Using VASP with PBE+U, we calculated the band gap on the k-point mesh, volume per atom and formation energy of 12 crystals of space group Pnma. Here are the numbers. Gaps under 0.1 eV are given as zero.

```json
[
  {"crystal": "Mn2TlO4", "gap on the k-point mesh (eV)": 0.34, "volume per atom (Å³)": 13.64, "formation energy (eV/atom)": -1.69},
  {"crystal": "TmCrO3", "gap on the k-point mesh (eV)": 3.16, "volume per atom (Å³)": 11.10, "formation energy (eV/atom)": -3.25},
  {"crystal": "LiGdGeO4", "gap on the k-point mesh (eV)": 3.65, "volume per atom (Å³)": 13.51, "formation energy (eV/atom)": -2.86},
  {"crystal": "NdEuCuS3", "gap on the k-point mesh (eV)": 0.85, "volume per atom (Å³)": 21.79, "formation energy (eV/atom)": -1.90},
  {"crystal": "Gd2ErNi", "gap on the k-point mesh (eV)": 0.00, "volume per atom (Å³)": 26.54, "formation energy (eV/atom)": -0.21},
  {"crystal": "NaVPbO4", "gap on the k-point mesh (eV)": 2.44, "volume per atom (Å³)": 16.08, "formation energy (eV/atom)": -2.15},
  {"crystal": "HoVO3", "gap on the k-point mesh (eV)": 1.93, "volume per atom (Å³)": 11.55, "formation energy (eV/atom)": -3.31},
  {"crystal": "Na2VO3", "gap on the k-point mesh (eV)": 2.42, "volume per atom (Å³)": 12.85, "formation energy (eV/atom)": -2.27},
  {"crystal": "V2TlO4", "gap on the k-point mesh (eV)": 1.19, "volume per atom (Å³)": 14.21, "formation energy (eV/atom)": -2.07},
  {"crystal": "VWO5", "gap on the k-point mesh (eV)": 0.00, "volume per atom (Å³)": 16.76, "formation energy (eV/atom)": -2.26},
  {"crystal": "Li5EuIn", "gap on the k-point mesh (eV)": 0.00, "volume per atom (Å³)": 22.57, "formation energy (eV/atom)": -0.14},
  {"crystal": "TbCrO3", "gap on the k-point mesh (eV)": 3.12, "volume per atom (Å³)": 11.45, "formation energy (eV/atom)": -3.22}
]
```

Broadly speaking, the crystals whose volume per atom is larger are also the ones whose formation energy is higher. The trend does not hold for VWO5 and Mn2TlO4. The volume per atom is 16.76 Å³ for VWO5 and 13.64 Å³ for Mn2TlO4, while the formation energy is -2.26 eV/atom for VWO5, which is lower than the -1.69 eV/atom of Mn2TlO4. The mean volume per atom is 13.46 Å³ for the group of 9 crystals that contain oxygen, against 23.63 Å³ outside that group.